Maximum gap near the Fermi level and defect formation energy in point defects in crystals that contain zinc, calculated values

The table lists 15 point defects in crystals that contain zinc. For each crystal it gives the maximum gap near the Fermi level and defect formation energy. All values were calculated with PBEsol in GPAW.

| crystal | crystal structure | defect | max. gap near the Fermi level (eV) | defect formation energy (eV) |
|---|---|---|---|---|
| MgZnO2 | R-3m | Mg vacancy, cell of 27 atoms | 2.7 | 7.195 |
| ZnS | P6_3mc | S vacancy (site 2 of 3), cell of 35 atoms | 2.0 | 2.025 |
| MgZnTe2 | P3m1 | Mg vacancy, cell of 35 atoms | 1.2 | 3.411 |
| Mg4ZnO5 | C2/m | O vacancy (next to 6 Mg), cell of 29 atoms | 2.1 | 6.739 |
| ZnTe | P6_3mc | Zn vacancy (site 2 of 2), cell of 31 atoms | 1.3 | 1.343 |
| ZnHg2Te2Se | Imm2 | Se-on-Hg antisite (next to 4 Te), cell of 30 atoms | 0.2 | 1.585 |
| Zn2BeCd3S6 | P3m1 | Zn-on-Cd antisite (site 2 of 3), cell of 36 atoms | 1.4 | −0.510 |
| ZnCdSnO4 | Imma | O vacancy (next to 2 Cd, 1 Sn and 1 Zn), cell of 27 atoms | 0.4 | 3.225 |
| Zn4TeSe2S | Pm | S interstitial, cell of 33 atoms | 1.1 | 1.304 |
| ScZnInO4 | R3m | Zn-on-In antisite, cell of 28 atoms | 1.9 | 2.806 |
| Zn4Te2SeS | P-42m | Te-on-S antisite, cell of 32 atoms | 1.0 | 0.636 |
| CdZnS2 | P3m1 | Zn interstitial, cell of 37 atoms | 0.8 | 2.212 |
| MgZn3O4 | Pm | Zn-on-Mg antisite, cell of 32 atoms | 1.1 | 2.401 |
| MgZn4O5 | I-4 | Mg-on-Zn antisite, cell of 30 atoms | 1.3 | −2.357 |
| Zn3HgTe2Se2 | Pmm2 | Zn vacancy (site 3 of 3), cell of 31 atoms | 0.4 | 2.424 |

There is no clear trend of the maximum gap near the Fermi level with the defect formation energy in this table. Of all crystals here, the Mg vacancy in MgZnO2 has the largest maximum gap near the Fermi level. Its value is 2.7 eV. The smallest maximum gap near the Fermi level is that of the Se-on-Hg antisite in ZnHg2Te2Se, at 0.2 eV. All defects here carry no charge. The energies refer to exchange of atoms with the pure elements.